Let's look at 7 crystals of space group Amm2. We use SIESTA 5.4.2 with revPBE to calculate their minimum direct gap, volume per atom, lattice parameter c and formation energy, and the table sums them up.

```json
[
  {"crystal": "La2YScO6", "minimum direct gap (eV)": 3.59, "volume per atom (Å³)": 15.6, "c (Å)": 8.66, "formation energy (eV/atom)": -3.399},
  {"crystal": "BaCaZr2O6", "minimum direct gap (eV)": 3.53, "volume per atom (Å³)": 14.9, "c (Å)": 8.62, "formation energy (eV/atom)": -3.214},
  {"crystal": "La2YAlO6", "minimum direct gap (eV)": 3.03, "volume per atom (Å³)": 14.8, "c (Å)": 8.60, "formation energy (eV/atom)": -3.222},
  {"crystal": "Ba2ZrTiO6", "minimum direct gap (eV)": 3.13, "volume per atom (Å³)": 14.7, "c (Å)": 6.02, "formation energy (eV/atom)": -3.188},
  {"crystal": "Ba2TiSnO6", "minimum direct gap (eV)": 2.01, "volume per atom (Å³)": 14.6, "c (Å)": 6.01, "formation energy (eV/atom)": -2.576},
  {"crystal": "BaCaHf2O6", "minimum direct gap (eV)": 3.90, "volume per atom (Å³)": 14.6, "c (Å)": 8.48, "formation energy (eV/atom)": -3.269},
  {"crystal": "KNbO3", "minimum direct gap (eV)": 3.08, "volume per atom (Å³)": 13.8, "c (Å)": 5.90, "formation energy (eV/atom)": -2.450}
]
```

The minimum direct gap runs from 2.01 eV for Ba2TiSnO6 up to 3.90 eV for BaCaHf2O6. When the minimum direct gap goes up, the formation energy mostly goes down. Ba2ZrTiO6 breaks this: its minimum direct gap is 3.13 eV against 3.03 eV for La2YAlO6, so it has the larger minimum direct gap, yet its formation energy of -3.188 eV/atom is higher than the -3.222 eV/atom of La2YAlO6.

revPBE tends to overestimate volumes a little, and that pushes the densities slightly below measured values.